Crystals of space group I4_1md that contain selenium and their band gap and formation energy

We have now calculated the band gap and formation energy for 6 crystals of space group I4_1md that contain selenium, using r2SCAN in VASP, and the results are collected in the table. We did not calculate the mean atomic mass. It is simply worked out from the formula.

| crystal | mean atomic mass (u) | band gap (eV) | formation energy (eV/atom) |
|---|---|---|---|
| NaLuSeS | 77 | 2.31 | -1.9681 |
| Ga2TeSe2 | 85 | 2.10 | -0.6195 |
| LuCuSeS | 87 | 1.27 | -1.3227 |
| LuAgSeS | 98 | 1.23 | -1.4063 |
| TaAlSe4 | 87 | 0.00 | -0.7202 |
| LuAuSeS | 121 | 0.00 | -1.1918 |

On the whole, the band gap goes down as the mean atomic mass goes up, although some crystals may not fit the trend. Compare LuAgSeS with TaAlSe4. The mean atomic mass is higher for LuAgSeS (98 u against 87 u), but the band gap of LuAgSeS is larger (1.23 eV against 0.00 eV). The band gap drops steadily along LuCuSeS 1.27 eV, LuAgSeS 1.23 eV, LuAuSeS 0.00 eV, where only one element moves down its group.